Calculated outward shift of the neighbours and maximum shift of a host atom of point defects in crystals that contain arsenic

The table lists the outward shift of the neighbours and maximum shift of a host atom of 8 point defects in crystals that contain arsenic. All values were calculated with PBEsol in VASP.

```
crystal     crystal structure                                                       defect  mean outward shift of neighbours (Å)  max. shift of a host atom (Å)
Al2Ga2As3P                 Pm            Al-on-As antisite (site 1 of 3), cell of 32 atoms                                   0.0                           0.12
Al4GaAs5                  I-4                          Ga-on-Al antisite, cell of 30 atoms                                   0.0                           0.00
AlGa2AsN2                P3m1            Al-on-Ga antisite (4-fold site), cell of 24 atoms                                   0.0                           0.04
Ca3Ag3As2P              P-62m                          Ag-on-Ca antisite, cell of 27 atoms                                   0.0                           0.09
In2SbAs                   R3m  As-on-In antisite (next to 1 As and 3 Sb), cell of 28 atoms                                   0.0                           0.08
AlGa5As2P4               P3m1                    P vacancy (site 4 of 4), cell of 35 atoms                                  −0.2                           0.35
Ga5InAs4P2               P3m1                   Ga vacancy (site 2 of 5), cell of 35 atoms                                  −0.3                           0.30
AlGa5As4P2                 R3         As vacancy (next to 1 Al and 3 Ga), cell of 23 atoms                                  −0.3                           0.50
```

The maximum shift of a host atom and the outward shift of the neighbours tend to move in opposite directions. A larger maximum shift of a host atom usually goes with a smaller outward shift of the neighbours. An exception is the P vacancy in AlGa5As2P4. Its maximum shift of a host atom of 0.35 Å is larger than the 0.30 Å of the Ga vacancy in Ga5InAs4P2. Its outward shift of the neighbours of −0.2 Å is larger than the −0.3 Å of the Ga vacancy in Ga5InAs4P2.

We can split the table in two. The 5 crystals that contain phosphorus average 0.27 Å in maximum shift of a host atom. The others average 0.04 Å. The maximum shift of a host atom is largest for the As vacancy in AlGa5As4P2, at 0.50 Å. It is smallest for the Ga-on-Al antisite in Al4GaAs5, at 0.00 Å.